**Calculated values of Debye temperature, elastic constant C44, lattice parameter a and density for crystals with the rock-salt structure**

The table lists the Debye temperature, elastic constant C44, lattice parameter a and density of 13 crystals with the rock-salt structure, calculated with PET-MAD-S 1.6 in UPET 0.3.1.

```
crystal  elastic Debye temperature (K)  C44 (GPa)  a (Å)  density (g/cm³)
CdO                             368.13       55.1  4.704              8.2
InC                             390.85       50.6  4.786              7.7
ZrGe                            274.78        9.5  5.464              6.7
LaSe                            248.79       18.1  6.101              6.4
LaAs                            289.69       32.5  6.153              6.1
GaSe                            255.20       26.8  5.461              6.1
InP                             350.39       43.6  5.492              5.8
YN                              610.29      120.8  4.907              5.8
LaS                             318.38       29.5  5.894              5.5
TiP                             558.81       47.5  4.990              4.2
LiI                             209.63       16.7  5.988              4.1
CaSe                            337.60       28.9  5.944              3.8
LiH                            1160.74       52.7  4.002              0.8
```

Values of the Debye temperature lie between 209.63 K, for LiI, and 1160.74 K, for LiH. A higher Debye temperature is, in most cases, accompanied by a higher elastic constant C44. Compared with LaSe, ZrGe has a higher Debye temperature (274.78 K against 248.79 K) but a lower elastic constant C44 (9.5 GPa against 18.1 GPa), contrary to the trend.